### Effective hole mass, effective electron mass, density and mean nearest-neighbour distance across crystals that contain oxygen

This brief covers 10 crystals that contain oxygen. The effective hole mass, effective electron mass, density and mean nearest-neighbour distance in the table come from my r2SCAN calculations in VASP 6.6.1.

```
crystal    structure  hole mass (mₑ)  electron mass (mₑ)  density (g/cm³)  mean nearest-neighbour distance (Å)
Sc2TiPbO6        R32           4.896                1.81            5.713                               1.9746
As2O3          P-3m1           0.822                0.32            5.677                               2.0885
Sc2Si2O7       Fd-3m           1.408                1.81            4.261                               1.8448
Hf2SnO6        P-3m1           0.965                0.63            9.826                               2.1763
KNaTeO3           P3           1.976                1.38            3.710                               2.0918
ZrHfPb2O6       P4mm           0.600                0.33            9.004                               2.1333
Ca3V2O8         C2/m           2.351                2.11            3.442                               1.8449
KTaO3           Pnma           1.740                0.92            5.848                               2.0667
HfTiGe2O8       C2/m           1.698                0.55            6.646                               1.9217
KAlSiO4         P6_3           1.999                0.50            2.603                               1.8264
```

The density and the mean nearest-neighbour distance tend to rise together in this table. Compare HfTiGe2O8 with KNaTeO3: HfTiGe2O8 has the higher density (6.646 g/cm³ versus 3.710 g/cm³), but a mean nearest-neighbour distance (1.9217 Å) that is smaller than that of KNaTeO3 (2.0918 Å). The largest mean nearest-neighbour distance in the table belongs to Hf2SnO6, at 2.1763 Å, and the smallest to KAlSiO4, at 1.8264 Å.